Calculated work function and mean nearest-neighbour distance for single layers

We calculated the work function and mean nearest-neighbour distance of 11 single layers with PBE. The calculations were run in VASP, and the results are collected in the table below.

```
crystal     work function (eV)  mean nearest-neighbour distance (Å)
TaWO4                      7.1                                 2.06
GeBTe                      3.6                                 2.17
Si                         4.6                                 2.25
V2NiS5                     5.7                                 2.27
InF2                       4.8                                 2.35
ReWMoS6                    4.0                                 2.41
Ta2PdSe2S4                 5.5                                 2.45
Ta2ZnSe5                   4.9                                 2.50
ZrTiTaSe6                  5.1                                 2.61
Nb3Se4                     5.2                                 2.63
In4Te5S                    5.3                                 2.86
```

Among these crystals the work function is largest for TaWO4 and smallest for GeBTe, with values of 7.1 eV and 3.6 eV. No clear connection between the work function and the mean nearest-neighbour distance can be seen in these data. For the 4 crystals that contain tantalum, the mean work function comes to 5.7 eV. The remaining crystals give a mean of 4.7 eV.